We used VASP 6.6.1 with optB88-vdW to calculate the density and mean nearest-neighbour distance of 12 crystals of two elements. The table shows the values. The mean atomic mass follows directly from the formula and was not calculated.

```
crystal    structure  mean atomic mass (u)  density (g/cm³)  mean nearest-neighbour distance (Å)
HfIr2    cubic Laves                   188            18.43                                2.768
HgTe          P3_221                   164             8.47                                2.774
Hg2S           Pn-3m                   144             6.27                                2.651
NiW             Pmma                   121            15.08                                2.614
Ti2Ta           P3m1                    92             8.86                                2.744
PbO2            Pbcn                    80             9.33                                2.167
V3Mo5          Im-3m                    79             8.89                                2.677
TiNi3     Cu3Au type                    56             7.97                                2.546
TiFe       CsCl type                    52             6.76                                2.549
NiS        NiAs type                    45             5.58                                2.384
TiO2        I4_1/amd                    27             3.82                                1.944
SiC      zinc blende                    20             3.17                                1.897
```

There is a tendency for the mean atomic mass to increase with the density. For V3Mo5 and Hg2S the order is not as expected. V3Mo5 has a higher density (8.89 g/cm³ against 6.27 g/cm³) and a lower mean atomic mass (79 u against 144 u). The atoms of Hg2S occupy more space than those of V3Mo5 (38.2 Å³ and 14.8 Å³). This explains why Hg2S is the less dense crystal even though its atoms are heavier. At 18.43 g/cm³, the density of HfIr2 is the highest in the set. The density of SiC is the lowest, at 3.17 g/cm³.